Calculated formation energy, mean nearest-neighbour distance and band gap for crystals that contain oxygen

This report covers 14 crystals that contain oxygen. Their formation energy, mean nearest-neighbour distance and band gap were obtained from r2SCAN calculations carried out with VASP.

```
crystal    structure  formation energy (eV/atom)  mean nearest-neighbour distance (Å)  band gap (eV)
Cs3AgO      P6_3/mmc                     -0.6900                                3.073           1.68
SrNiS2O         Cmcm                     -1.2958                                2.224           0.00
LaIn2BiO6     Pmn2_1                     -2.2008                                2.190           3.33
Mg4ZnO5         C2/m                     -2.7464                                2.097           4.36
ScAu2BiO4      P-3m1                     -1.5405                                2.089           1.47
TiSnPb2O6        R3m                     -2.0873                                2.079           2.98
TaClO2        P4/mmm                     -2.4707                                2.069           1.60
SrTiBi2O6        R32                     -2.0486                                2.062           0.93
Ca4TiRuO8       Cmmm                     -2.8795                                2.025           0.00
MgTa2O6         C2/m                     -3.0768                                1.885           4.92
Al2Ge2O7        C2/c                     -2.5207                                1.741           4.36
LuScSi2O7       C2/c                     -3.4890                                1.721           4.99
TiSiO4          Imm2                     -3.1251                                1.663           4.41
Si2SnO6           C2                     -2.5210                                1.653           4.07
```

The formation energy spans the range from -3.4890 eV/atom for LuScSi2O7 to -0.6900 eV/atom for Cs3AgO. If you compare two crystals from the table, the one with the larger mean nearest-neighbour distance usually also has the higher formation energy. Compare Mg4ZnO5 with SrTiBi2O6. Although Mg4ZnO5 has a larger mean nearest-neighbour distance (2.097 Å versus 2.062 Å), its formation energy is lower (-2.7464 eV/atom versus -2.0486 eV/atom).